Computed formation energy, density and volume per atom across crystals that contain palladium

Here are 7 crystals that contain palladium, with their formation energy, density and volume per atom as calculated with r2SCAN using the unnamed code. Mean atomic mass comes straight from the formula rather than from the calculations.

| crystal | structure | formation energy (eV/atom) | density (g/cm³) | volume per atom (Å³) | mean atomic mass (u) |
|---|---|---|---|---|---|
| InPd4Sn2Sb | I4/mmm | -0.243 | 9.0 | 20.66 | 112 |
| NbPd | P4/nmm | -0.300 | 10.0 | 16.54 | 100 |
| Li2Cd2Pd3Pt9 | Fmm2 | -0.319 | 15.9 | 15.14 | 145 |
| PdIrGe2 | Pmc2_1 | -0.415 | 11.6 | 15.85 | 111 |
| PdIr3Si3Ge | Pm | -0.625 | 11.9 | 14.70 | 105 |
| PdPt7Si7Ge | Pm | -0.651 | 11.9 | 15.22 | 109 |
| Pd5PtSi3 | Amm2 | -0.711 | 10.5 | 14.22 | 90 |

As a rule, volume per atom and formation energy rise together in this table. PdIrGe2 and Li2Cd2Pd3Pt9 go against this tendency. PdIrGe2 has the larger volume per atom (15.85 Å³ against 15.14 Å³), yet its formation energy is lower than that of Li2Cd2Pd3Pt9: -0.415 eV/atom compared with -0.319 eV/atom. With a volume per atom of 15.14 Å³ against 15.22 Å³, Li2Cd2Pd3Pt9 and PdPt7Si7Ge are close in that respect. Their formation energies are not, at -0.319 eV/atom and -0.651 eV/atom. Looking at volume per atom alone, InPd4Sn2Sb leads with 20.66 Å³, and Pd5PtSi3 trails with 14.22 Å³.